The table lists the volume per atom, density and minimum direct gap of 9 crystals of space group P3m1, all calculated with PBEsol+D3(BJ) in SIESTA 5.4.2.

```json
[
  {"crystal": "MgSiN2", "volume per atom (Å³)": 10.8, "density (g/cm³)": 3.103, "minimum direct gap (eV)": 1.55},
  {"crystal": "CdZnS2", "volume per atom (Å³)": 21.7, "density (g/cm³)": 4.634, "minimum direct gap (eV)": 1.56},
  {"crystal": "Zn3TeS2", "volume per atom (Å³)": 21.7, "density (g/cm³)": 4.938, "minimum direct gap (eV)": 0.37},
  {"crystal": "AlIn2P3", "volume per atom (Å³)": 23.4, "density (g/cm³)": 4.128, "minimum direct gap (eV)": 1.37},
  {"crystal": "Mg2SeS", "volume per atom (Å³)": 24.1, "density (g/cm³)": 2.748, "minimum direct gap (eV)": 2.70},
  {"crystal": "Mg2ZnCdSe4", "volume per atom (Å³)": 25.4, "density (g/cm³)": 4.431, "minimum direct gap (eV)": 1.47},
  {"crystal": "AlIn2As3", "volume per atom (Å³)": 26.1, "density (g/cm³)": 5.108, "minimum direct gap (eV)": 0.34},
  {"crystal": "AlIn2Sb3", "volume per atom (Å³)": 32.1, "density (g/cm³)": 5.356, "minimum direct gap (eV)": 0.34},
  {"crystal": "Zn3Pb3Te5S", "volume per atom (Å³)": 33.7, "density (g/cm³)": 6.107, "minimum direct gap (eV)": 1.22}
]
```

Where the density is higher, the volume per atom tends to be larger too. CdZnS2 and Mg2SeS break the tendency. The density is higher for CdZnS2 (4.634 g/cm³, against 2.748 g/cm³), while the volume per atom is smaller for CdZnS2 (21.7 Å³, against 24.1 Å³). We find a further counterexample in Zn3TeS2 and Mg2ZnCdSe4. The density of Zn3TeS2 is higher (4.938 g/cm³ compared with 4.431 g/cm³), but the volume per atom of Zn3TeS2 is smaller than that of Mg2ZnCdSe4, at 21.7 Å³ against 25.4 Å³. Mean atomic mass over volume per atom gives the density. For masses in u and volumes in Å³, the conversion to g/cm³ uses a factor of 1.6605. Splitting the table, we find a mean volume per atom of 20.1 Å³ among the 3 crystals that contain magnesium and 26.4 Å³ among the remaining ones. We find the largest volume per atom for Zn3Pb3Te5S, at 33.7 Å³, and the smallest volume per atom for MgSiN2, at 10.8 Å³.